# Computed band gap and electron affinity for a set of films with (10-10) faces

Calculations with r2SCAN in GPAW gave the band gap and electron affinity of 15 films with (10-10) faces, which the table reports.

```
crystal           crystal structure              film  band gap (eV)  electron affinity (eV)
BN(10-10)                  wurtzite             4.4 Å           5.06                   0.887
SiC(10-10)                 wurtzite  13.3 Å, H-capped           3.01                   2.094
CsCdBr3(10-10)             P6_3/mmc             6.6 Å           3.90                   2.153
Mg4PBr5(10-10)                P-62m            13.6 Å           2.93                   2.861
KAgBr2(10-10)                 P-3m1            14.7 Å           2.63                   3.052
AlGaInAs3(10-10)             P6_3mc             3.5 Å           1.91                   3.444
SiGe(10-10)                wurtzite  16.9 Å, H-capped           0.85                   3.543
InAs(10-10)                wurtzite             3.7 Å           1.71                   3.567
CdS(10-10)                 wurtzite             3.6 Å           2.36                   3.596
CdTe(10-10)                wurtzite            11.9 Å           1.65                   3.890
GaSb(10-10)                wurtzite            15.2 Å           0.67                   3.987
InP(10-10)                 wurtzite            10.8 Å           1.36                   4.001
ZnO(10-10)                 wurtzite             5.6 Å           1.67                   4.266
InN(10-10)                 wurtzite             9.2 Å           0.46                   4.743
HgS(10-10)                 wurtzite            10.8 Å           0.75                   5.007
```

HgS(10-10) shows the largest electron affinity in the table, 5.007 eV. The smallest electron affinity, 0.887 eV, belongs to BN(10-10). Ordering the crystals by band gap shows that the electron affinity is generally smaller where the band gap is larger. The tendency does not hold for ZnO(10-10) compared with SiGe(10-10). Although the band gap of ZnO(10-10) is larger, at 1.67 eV against 0.85 eV, its electron affinity of 4.266 eV is larger than the 3.543 eV of SiGe(10-10).